**Calculated band gap and ionisation energy of films with (100) faces that contain oxygen**

Here are the band gap and ionisation energy I calculated for 20 films with (100) faces that contain oxygen, using LDA as implemented in VASP. The crystal structures themselves had been relaxed beforehand with PBEsol.

\begin{tabular}{lrrrr}
\hline
crystal & crystal structure & film & band gap (eV) & ionisation energy (eV) \\
\hline
MgGeO3(100) & Pnma & 10.3 Å & 2.065 & 6.69 \\
HfO2(100) & P4\_2/nmc & 8.9 Å & 3.200 & 5.42 \\
ZrO2(100) & Pca2\_1 & 7.9 Å & 3.492 & 7.64 \\
MgTa2O6(100) & P4\_2/mnm & 7.1 Å & 3.104 & 8.27 \\
BaCaZr2O6(100) & Imm2 & 11.7 Å & 3.780 & 5.81 \\
ZrTiO4(100) & C2/m & 6.1 Å & 3.541 & 7.94 \\
IrWO4(100) & P-42\_1m & 9.2 Å & 0.220 & 5.68 \\
Li2SnO3(100) & Cmc2\_1 & 10.1 Å & 2.247 & 6.50 \\
TiSiO4(100) & Pmn2\_1 & 8.4 Å & 2.167 & 6.54 \\
GeO2(100) & rutile & 8.9 Å & 2.100 & 8.75 \\
SnO2(100) & P4\_2/mnm & 9.5 Å & 1.548 & 8.37 \\
AlGaO3(100) & C2/m & 17.5 Å & 3.103 & 7.15 \\
SiO2(100) & P4\_12\_12 & 5.0 Å & 5.543 & 8.89 \\
HfSnO4(100) & Cmmm & 13.6 Å & 1.406 & 7.84 \\
SiGeO4(100) & Pmn2\_1 & 8.3 Å & 1.037 & 7.20 \\
Y2TeO2(100) & I4/mmm & 7.8 Å & 0.828 & 3.16 \\
SiGeN2O(100) & P2\_1 & 19.2 Å & 2.907 & 7.09 \\
GeSnO4(100) & Cmmm & 12.9 Å & 0.775 & 8.28 \\
LaAgSO(100) & P4/nmm & 8.1 Å & 1.167 & 4.30 \\
TiO2(100) & P4\_2/mnm & 11.5 Å & 2.019 & 7.93 \\
\hline
\end{tabular}

Between the ionisation energy and the band gap I can see no clear relation in this table. The largest band gap belongs to SiO2(100) and the smallest band gap belongs to IrWO4(100), with values of 5.543 eV and 0.220 eV. Averaged over the 3 crystals that contain zirconium, the band gap is 3.604 eV, compared with 2.084 eV for the rest.